Table of band gaps: crystals that contain gallium

Below are calculated values of the band gaps for 8 crystals that contain gallium. The method throughout was PBE, run in Elk. These runs used structures relaxed previously with PBEsol. Mean atomic masses are worked out from the formulae alone and are not part of the computed results.

| crystal | structure | mean atomic mass (u) | band gap (eV) |
|---|---|---|---|
| GaInAs2 | P3m1 | 84 | 0.00 |
| GaIn3Sb3P | Pmm2 | 101 | 0.00 |
| GaIn2 | Fmmm | 100 | 0.00 |
| AlGaSbAs | Pmm2 | 73 | 0.19 |
| GaBAs2 | R3m | 58 | 0.26 |
| Ga2AsP | P-4m2 | 61 | 1.12 |
| GaAlN2 | P4/mmm | 31 | 1.14 |
| ScGaN2 | R-3m | 36 | 1.45 |

The 3 crystals that contain indium have a mean band gap of 0.00 eV, against 0.83 eV for the others. Taken across the table, the crystals with the higher mean atomic mass mostly show the smaller band gap. Ga2AsP goes against this: its mean atomic mass is higher than that of GaBAs2 (61 u against 58 u), yet its band gap is larger (1.12 eV against 0.26 eV).